A table of films that contain gallium and their mean nearest-neighbour distance, ionisation energy, minimum direct gap and surface energy

This table collects 6 films that contain gallium together with their mean nearest-neighbour distance, ionisation energy, minimum direct gap and surface energy. The values come from calculations with WC, run in SIESTA 5.4.2.

| crystal | crystal structure | film | mean nearest-neighbour distance (Å) | ionisation energy (eV) | minimum direct gap (eV) | surface energy (J/m²) |
|---|---|---|---|---|---|---|
| GaIn2P3(100) | I-4m2 | 8.1 Å | 2.46 | 5.075 | 1.380 | 0.73 |
| GaAs(110) | zinc blende | 4.0 Å | 2.42 | 5.152 | 1.841 | 0.57 |
| GaInAsP(11-20) | R3m | 8.1 Å | 2.45 | 5.030 | 1.348 | 0.57 |
| GaCuSe2(110) | I-42d | 7.9 Å | 2.39 | 5.182 | 1.235 | 0.46 |
| GaBi(110) | zinc blende | 4.6 Å | 2.73 | 4.253 | 1.096 | 0.37 |
| Ga2Se3(0001) | R-3c | 8.8 Å | 2.58 | 5.967 | 0.690 | -0.01 |

As a general tendency, the minimum direct gap is larger where the surface energy is higher. Here is one case that does not fit: the surface energy is 0.73 J/m² for GaIn2P3(100) and 0.57 J/m² for GaAs(110), while the minimum direct gap is 1.380 eV for GaIn2P3(100) and 1.841 eV for GaAs(110), so GaIn2P3(100) has the smaller minimum direct gap of the two.